Point defects in crystals that contain tin: calculated distance to the site's neighbours and change in volume per atom

Collected here are the distance to the site's neighbours and change in volume per atom of 10 point defects in crystals that contain tin. None of the values is taken from experiment, since each was obtained in a PBE+D3(BJ) calculation with VASP.

```
crystal    crystal structure                                                              defect  mean distance to neighbours (Å)  change in volume (%)
SnS2                  P6_3mc                                          Br-doped, cell of 24 atoms                            2.864                  2.32
ReSnS4                 P-6m2                                          Cl-doped, cell of 24 atoms                            2.683                  1.14
HfSn3S8                 P2/m                                                            12.5% As                            2.785                  0.86
Sn2Se3S                P-3m1                                                            16.7% Cl                            2.845                  0.43
GeSn3Se8               P-3m1                                          Bi-doped, cell of 36 atoms                            2.863                 -0.36
TiSn2S6                P-3m1                                           V-doped, cell of 36 atoms                            2.422                 -0.94
Sn2SeS3                 P3m1  Ti-doped, +1% biaxial strain in the (0001) plane, cell of 24 atoms                            2.509                 -1.07
ZrHfSnSe6               P3m1                                          As-doped, cell of 36 atoms                            2.662                 -1.24
PtSnSe2S2               P2/m                                          Al-doped, cell of 24 atoms                            2.525                 -1.29
PtSnS4                  P3m1                                          In-doped, cell of 36 atoms                            2.605                 -1.79
```

As a rule, though not without exceptions, the crystals with a larger change in volume per atom are also those with a larger distance to the site's neighbours. One pair that departs from this trend is Cl-doped ReSnS4 and Bi-doped GeSn3Se8. Although the change in volume per atom of Cl-doped ReSnS4 is larger (1.14 % compared with -0.36 %), its distance to the site's neighbours of 2.683 Å is smaller than the 2.863 Å found for Bi-doped GeSn3Se8. The calculated change in volume per atom reaches its largest value for Br-doped SnS2, namely 2.32 %, and its smallest for In-doped PtSnS4, namely -1.79 %.